Here are calculated formation energy and volume per atom for 18 crystals of space group C2/m that contain sulfur. The calculations were done with PET-OMAD-S in UPET.

```
crystal,formation energy (eV/atom),volume per atom (Å³)
CsK2La3S6,-1.7870,29.435
Pb6TeSe2S3,-0.5007,27.866
NaTlSb2S4,-0.5085,23.877
Sb2AsS2,-0.1934,23.377
ZrHfSn2S8,-0.9611,22.797
GeSnSeS3,-0.3200,21.600
Na2LiY3S6,-1.9001,21.400
Na3YIn2S6,-1.2233,21.251
HfW2SnS8,-0.7483,20.740
Na3ScIn2S6,-1.1898,20.454
Na3Sc2InS6,-1.4842,20.081
TiW2SnS8,-0.7112,19.786
NaCu3Ru2S6,-0.2703,19.074
Ag2SbPS4,-0.0802,18.483
YAg2PS4,-0.6509,18.473
Mg5CdS6,-1.3280,17.820
KCu3S2,-0.5047,17.179
ZnCuS2,-0.3268,16.106
```

Of all entries, CsK2La3S6 has the largest volume per atom, at 29.435 Å³, and ZnCuS2 has the smallest, at 16.106 Å³. Between formation energy and volume per atom there is no clear pattern in this table. The formation energy hardly separates Pb6TeSe2S3 (-0.5007 eV/atom) from KCu3S2 (-0.5047 eV/atom). The volume per atom does: 27.866 Å³ against 17.179 Å³. Of the entries, 3 contain copper. Their mean volume per atom is 17.453 Å³, while the other crystals come to 21.829 Å³.